A comparison of elastic constant C12, Debye temperature and formation energy among crystals of three elements

The entries of the following table give the elastic constant C12, Debye temperature and formation energy of 8 crystals of three elements, as computed with PBE in VASP 6.6.1.

| crystal | C12 (GPa) | elastic Debye temperature (K) | formation energy (eV/atom) |
|---|---|---|---|
| Hg4Te3Se (P3m1) | 30 | 131.6 | -0.1573 |
| CsLiS (P6_3/mmc) | 13 | 235.6 | -1.1242 |
| TiTaSi2 (R-3m) | 84 | 336.9 | -0.2698 |
| La2PN (P4/mmm) | 62 | 353.3 | -1.1897 |
| HfPbO3 (cubic perovskite) | 89 | 402.6 | -2.5574 |
| YGa3N4 (Pm-3m) | 122 | 577.7 | -0.2117 |
| ScInN2 (P-3m1) | 101 | 606.5 | -0.7871 |
| Al5GaN6 (R3) | 125 | 844.8 | -1.2521 |

Of the crystals listed, Al5GaN6 has the highest Debye temperature (844.8 K), while the lowest Debye temperature belongs to Hg4Te3Se (131.6 K). In these crystals, a higher Debye temperature generally goes along with a higher elastic constant C12.

Comparing CsLiS with Hg4Te3Se shows a departure from the tendency: CsLiS has the higher Debye temperature (235.6 K versus 131.6 K) but the lower elastic constant C12 (13 GPa versus 30 GPa). Taking the 4 crystals that contain nitrogen as one group, their mean Debye temperature comes to 595.6 K, against 276.7 K for all other crystals in the table.